Results for crystals with the antifluorite structure: lattice parameter a, minimum optical phonon frequency and maximum zone-centre phonon frequency without LO shift

The table below lists the lattice parameter a, minimum optical phonon frequency and maximum zone-centre phonon frequency without LO shift of 9 crystals with the antifluorite structure, calculated with MACE-MPA-0 in MACE.

| crystal | a (Å) | min. optical phonon at Γ (cm⁻¹) | max. phonon at Γ, no LO shift (cm⁻¹) |
|---|---|---|---|
| Li2Se | 6.050 | 274.34 | 340.43 |
| Li2S | 5.730 | 303.33 | 349.51 |
| V2Ni | 5.596 | 172.90 | 193.45 |
| Li2Te | 6.515 | 251.21 | 294.28 |
| Be2C | 4.265 | 567.94 | 598.61 |
| Li2O | 4.663 | 347.74 | 445.22 |
| Mg2C | 5.457 | 299.07 | 304.19 |
| Al2Ir | 5.889 | 221.33 | 312.05 |
| Hf2Ni | 6.206 | 81.05 | 106.56 |

In most cases, the crystals whose minimum optical phonon frequency is higher are also those whose maximum zone-centre phonon frequency without LO shift is higher. Not every pair fits. Take Li2Te (minimum optical phonon frequency 251.21 cm⁻¹, maximum zone-centre phonon frequency without LO shift 294.28 cm⁻¹) and Al2Ir (minimum optical phonon frequency 221.33 cm⁻¹, maximum zone-centre phonon frequency without LO shift 312.05 cm⁻¹): Li2Te has the higher minimum optical phonon frequency, yet its maximum zone-centre phonon frequency without LO shift is lower. Look at the series Li2O 347.74 cm⁻¹, Li2S 303.33 cm⁻¹, Li2Se 274.34 cm⁻¹, Li2Te 251.21 cm⁻¹. One element goes down its group from left to right, and the minimum optical phonon frequency decreases every time.